Point defects in crystals that contain niobium: distance to the site's neighbours, density of states near the Fermi level and change in volume per atom

Values of distance to the site's neighbours, density of states near the Fermi level and change in volume per atom for 11 point defects in crystals that contain niobium are given below. They were calculated with CP2K at the rev-vdW-DF2 level.

| crystal | crystal structure | defect | mean distance to neighbours (Å) | DOS within 0.4 eV of the Fermi level (states/eV per atom) | change in volume (%) |
|---|---|---|---|---|---|
| NbSi2 | P6_222 | 16.7% V | 2.67 | 0.345 | -2.077 |
| Ta3NbS8 | C2/m | 12.5% P | 2.48 | 0.441 | 0.402 |
| HfNbS4 | P-3m1 | 6.25% Bi | 3.00 | 0.347 | 3.842 |
| NbMoS4 | P-6m2 | 25% Bi | 3.03 | 0.650 | 10.122 |
| Nb2Mo2Se3S5 | P3m1 | 11.1% Sb | 2.99 | 0.421 | 0.541 |
| NbS2 | R3m | 14.3% Sb | 2.70 | 0.455 | 3.933 |
| NbSnSeS3 | P3m1 | W-doped, cell of 24 atoms | 2.51 | 0.324 | 0.446 |
| NbWSe4 | P-6m2 | Ta-doped, cell of 24 atoms | 2.59 | 0.392 | 0.090 |
| NbMoSe4 | P-6m2 | Sb-doped, cell of 24 atoms | 2.79 | 0.297 | 3.247 |
| NbWTe2S2 | P-6m2 | 25% P | 2.46 | 0.694 | -0.814 |
| Hf3Nb2Al3 | P6_3/mcm | 12.5% Sc | 2.82 | 0.772 | 0.871 |

The largest change in volume per atom is found for NbMoS4 with 25% Bi, with 10.122 %. The smallest is found for NbSi2 with 16.7% V, with -2.077 %. In most cases, the crystal with the larger distance to the site's neighbours also has the larger change in volume per atom. The tendency does not hold for NbSi2 with 16.7% V and Ta3NbS8 with 12.5% P. Here NbSi2 with 16.7% V has the larger distance to the site's neighbours, 2.67 Å against 2.48 Å, but a smaller change in volume per atom, -2.077 % against 0.402 %. The mean change in volume per atom is 4.637 % for crystals that contain molybdenum, of which there are 3. For the rest it is 0.837 %.